We calculate the band gaps of 14 crystals that contain nitrogen with rSCAN, using VASP 6.6.1, and collect the results in the table below. You start from structures that were already relaxed with PBEsol. Note the difference in origin: the calculations give the other values, while the formula gives the mean atomic mass.

| crystal | mean atomic mass (u) | band gap (eV) |
|---|---|---|
| AlBN2 (R3m) | 16 | 3.455 |
| Sc2B3N5 (R3m) | 19 | 2.010 |
| Si3N4 (Fd-3m) | 20 | 3.958 |
| Sc4SN3 (Pm-3m) | 32 | 0.000 |
| Sc4GaN5 (R-3m) | 32 | 0.718 |
| ScAlInN3 (I4mm) | 38 | 1.202 |
| ZrTi2N3 (I4/mmm) | 38 | 0.000 |
| InAlN2 (Cm) | 42 | 1.649 |
| YSc2InN4 (P4/mmm) | 44 | 0.660 |
| AlGaIn2N4 (Cm) | 48 | 1.241 |
| HfCrCN (P3m1) | 64 | 0.000 |
| Ga5InAs4N2 (Pm) | 66 | 0.000 |
| ZrHfN2 (P4mm) | 74 | 0.000 |
| HfN (rock salt) | 96 | 0.000 |

In general, a higher mean atomic mass goes with a smaller band gap in this table. AlGaIn2N4 and Sc4SN3 go against the tendency. The mean atomic mass of AlGaIn2N4 is higher (48 u, compared with 32 u), and still its band gap is larger: 1.241 eV compared with 0.000 eV. Split the table into the 3 crystals that contain hafnium and the rest. The mean band gap is 0.000 eV in the first group and 1.354 eV in the second.